The table lists the lattice parameter a, shear modulus and Poisson's ratio of 9 crystals of space group P-43m that contain tin, calculated with LDA in CP2K.

| crystal | a (Å) | shear modulus (GPa) | Poisson's ratio |
|---|---|---|---|
| SnC7 | 3.951 | 250 | 0.1769 |
| SiGe4Sn3 | 5.879 | 42 | 0.2250 |
| Sn5C3 | 5.343 | 53 | 0.2739 |
| Si7Sn | 5.517 | 58 | 0.2295 |
| Ge7Sn | 5.703 | 48 | 0.2120 |
| Si3SnC4 | 4.477 | 165 | 0.1835 |
| Ge3Sn5 | 6.122 | 33 | 0.2374 |
| Si3Sn5 | 6.038 | 38 | 0.2382 |
| Si3Ge4Sn | 5.611 | 54 | 0.2163 |

The largest lattice parameter a in the table belongs to Ge3Sn5 (6.122 Å), the smallest lattice parameter a to SnC7 (3.951 Å). Across the table, a higher shear modulus generally occurs with a smaller lattice parameter a. Compared with Sn5C3, Si7Sn has a higher shear modulus (58 GPa versus 53 GPa) and yet a larger lattice parameter a (5.517 Å versus 5.343 Å). Grouping the crystals by whether they contain carbon gives a mean lattice parameter a of 4.590 Å for the 3 that do and 5.812 Å for the others.